**Computed lattice parameter a, Fermi velocity and density of states near the Fermi level across crystals of the WC type**

This table collects 11 crystals of the WC type. Their lattice parameter a, Fermi velocity and density of states near the Fermi level were calculated with VASP at the SCAN level. Unlike the other columns, the mean atomic mass is worked out from the formula alone.

```
crystal  mean atomic mass (u)  a (Å)  mean Fermi velocity (×10⁵ m/s)  DOS within 0.2 eV of the Fermi level (states/eV per atom)
AlP                     28.98   3.55                           12.51                                                       0.27
TiAl                    37.42   2.89                            3.89                                                       0.78
TiCu                    55.71   2.68                            2.88                                                       1.09
MoP                     63.46   3.22                            6.59                                                       0.36
NbCu                    78.23   2.74                            5.25                                                       0.76
CuRh                    83.23   2.62                            3.71                                                       0.98
TaC                     96.48   3.03                            3.94                                                       0.77
WP                     107.41   3.22                            7.25                                                       0.35
HfCu                   121.02   3.00                            3.42                                                       0.89
CoW                    121.39   2.67                            3.97                                                       0.87
AgIr                   150.05   2.69                            3.40                                                       0.99
```

There is a general trend in the table for the Fermi velocity to be lower where the density of states near the Fermi level is higher. An example that goes the other way: the density of states near the Fermi level of CuRh (0.98 states/eV per atom) is higher than that of HfCu (0.89 states/eV per atom), and still CuRh has a higher Fermi velocity, 3.71 ×10⁵ m/s compared with 3.42 ×10⁵ m/s. At the upper end of the Fermi velocity range is AlP, with 12.51 ×10⁵ m/s. At the lower end is TiCu, with 2.88 ×10⁵ m/s. Averaged over the 3 crystals that contain phosphorus, the Fermi velocity is 8.78 ×10⁵ m/s. For the remaining crystals it is 3.81 ×10⁵ m/s.